You'll find 10 crystals of space group I2_12_12_1 listed below together with their Young's modulus and lattice parameter b, each calculated with PBEsol using the unnamed code.

| crystal | Young's modulus (GPa) | b (Å) |
|---|---|---|
| CdAsP | 62 | 7.5297 |
| GaAgTeSe | 48 | 6.1848 |
| AlAgTeSe | 47 | 6.1806 |
| MgSnAsP | 62 | 6.0284 |
| MgGeAsP | 72 | 5.9116 |
| SbNO | 26 | 5.8533 |
| GaCuTeSe | 73 | 5.7924 |
| ZnGeSbP | 89 | 5.7757 |
| AsNO | 65 | 5.1102 |
| PNO | 117 | 4.7986 |

Of all the crystals here, PNO has the highest Young's modulus (117 GPa) and SbNO the lowest (26 GPa). There is a general tendency for the Young's modulus to be lower where the lattice parameter b is larger. CdAsP goes against this: its lattice parameter b is larger than that of SbNO (7.5297 Å against 5.8533 Å), yet its Young's modulus is higher (62 GPa against 26 GPa).